This table holds elastic constant C11, shear modulus and bulk modulus of 16 crystals of space group I-4m2, all worked out by calculation in UPET with PET-OMAD-S.

| crystal | C11 (GPa) | shear modulus (GPa) | bulk modulus (GPa) |
|---|---|---|---|
| ScSnSe2I | 45.45 | 9.58 | 40.17 |
| Hg5Se4S | 75.66 | 13.55 | 51.20 |
| Hg5Se2S3 | 78.75 | 13.58 | 53.94 |
| Cd4HgSeS4 | 85.41 | 15.42 | 58.11 |
| AlIn2SbP2 | 95.69 | 21.81 | 60.70 |
| Zn4BeTe5 | 88.56 | 25.08 | 50.30 |
| AlIn4P5 | 118.74 | 32.50 | 68.44 |
| AlIn2P3 | 124.27 | 33.73 | 70.94 |
| Al2In3P5 | 126.07 | 34.37 | 72.09 |
| AlGa2As2P | 127.74 | 37.21 | 69.23 |
| Zn4BeS5 | 137.27 | 38.19 | 79.06 |
| Ga3As2P | 128.72 | 38.46 | 68.40 |
| NbNiRuSi2 | 265.66 | 70.46 | 203.55 |
| Hf2Ti2CN | 354.66 | 92.73 | 155.60 |
| TiMoN | 428.89 | 104.33 | 219.71 |
| Si4SnC5 | 430.57 | 147.49 | 195.78 |

Crystals with a higher bulk modulus mostly have a higher elastic constant C11 as well. AlIn2P3 goes against this. Its bulk modulus is higher than that of Ga3As2P (70.94 GPa against 68.40 GPa), yet its elastic constant C11 is lower (124.27 GPa against 128.72 GPa). Hg5Se2S3 is another exception. It has the higher bulk modulus (53.94 GPa against 50.30 GPa for Zn4BeTe5), yet its elastic constant C11 is lower, at 78.75 GPa against 88.56 GPa. Of the crystals listed, TiMoN has the highest bulk modulus (219.71 GPa). The lowest belongs to ScSnSe2I (40.17 GPa).